For 9 crystals of space group Pm-3m, the effective electron mass, lattice parameter a, band gap and density were calculated with PBE using GPAW, and the results are collected below. Keep in mind that PBE usually underestimates band gaps compared with measurement.

| crystal | electron mass (mₑ) | a (Å) | band gap (eV) | density (g/cm³) |
|---|---|---|---|---|
| Ba3PbTe4 | 0.18 | 6.971 | 1.1 | 5.54 |
| Rb4Br3Cl | 0.40 | 6.944 | 4.3 | 3.06 |
| BaPb3Te4 | 0.14 | 6.708 | 1.0 | 6.98 |
| Na4I3Cl | 0.31 | 6.369 | 3.8 | 3.27 |
| Li8Te3O | 0.38 | 6.097 | 1.5 | 3.33 |
| Na4Br3F | 0.37 | 5.825 | 4.2 | 2.95 |
| CaMg3S4 | 0.34 | 5.376 | 2.4 | 2.58 |
| Li3AgCl4 | 0.34 | 5.351 | 1.7 | 2.93 |
| Li4BrCl3 | 0.44 | 5.245 | 5.9 | 2.46 |

As a rule, the band gap and the effective electron mass go up together here, though not in every case. Na4I3Cl and Li8Te3O go against this: Na4I3Cl has a band gap of 3.8 eV and Li8Te3O one of 1.5 eV, but the effective electron mass is 0.31 mₑ for Na4I3Cl and 0.38 mₑ for Li8Te3O, so that of Na4I3Cl is smaller. The effective electron mass ranges from 0.14 mₑ for BaPb3Te4 up to 0.44 mₑ for Li4BrCl3.